Lattice parameter a and elastic constant C44 for a set of crystals of space group P-62m

Here we consider 10 crystals of space group P-62m and report their lattice parameter a and elastic constant C44, which were calculated at the PBEsol level with GPAW.

```
crystal       a (Å)  C44 (GPa)
BaI2         9.0658         14
BaCl2        7.9950         18
NaSrSb       8.1687         26
BaLiP        7.5904         31
TiWGe        7.0100         86
Zr3Ti3SiGe2  7.0034        105
Ti3Nb3SiGe2  6.8055        108
W6Si2Ge      7.0799        111
Ti3Ta3SiGe2  6.7885        116
Ta2NbP3      5.6933        210
```

In most cases, a crystal with a larger lattice parameter a than another has a lower elastic constant C44. Not every pair follows this pattern. Although W6Si2Ge has a larger lattice parameter a than Zr3Ti3SiGe2, 7.0799 Å versus 7.0034 Å, its elastic constant C44 of 111 GPa is higher than that of Zr3Ti3SiGe2, which is 105 GPa. In terms of elastic constant C44, the table spans from BaI2, at 14 GPa, up to Ta2NbP3, at 210 GPa. The mean elastic constant C44 is 21 GPa among the 3 crystals that contain barium and 109 GPa among the remaining ones.